Data brief: work function and density of states near the Fermi level of films that contain silicon

Calculations with r2SCAN in the unnamed plane-wave code gave the work function and density of states near the Fermi level of 8 films that contain silicon, which are listed in the table. All structures were taken from prior relaxations with LDA.

```
crystal	crystal structure	film	work function (eV)	DOS within 0.2 eV of the Fermi level (states/eV per atom)
WSiGe(010)	Cmmm	4.0 Å	4.5	0.909
NiSiAs(110)	half-Heusler	3.9 Å	4.9	0.666
Pt2SiGe(010)	Pmc2_1	11.9 Å	4.7	0.385
NiPdSi2(010)	P2_1/m	6.7 Å	4.7	0.380
TiCoNiSi6(100)	I4mm	7.2 Å	4.8	0.348
Si3Ge3Sn2C2(11-20)	R3m	5.6 Å	4.8	0.285
SiGe2C(11-20)	R3m	8.8 Å	4.6	0.263
Pd2Si(10-10)	P-62m	11.1 Å	4.8	0.237
```

Sorting by the work function did not bring the density of states near the Fermi level into any clear order here. WSiGe(010) had the highest density of states near the Fermi level, at 0.909 states/eV per atom, and Pd2Si(10-10) the lowest, at 0.237 states/eV per atom.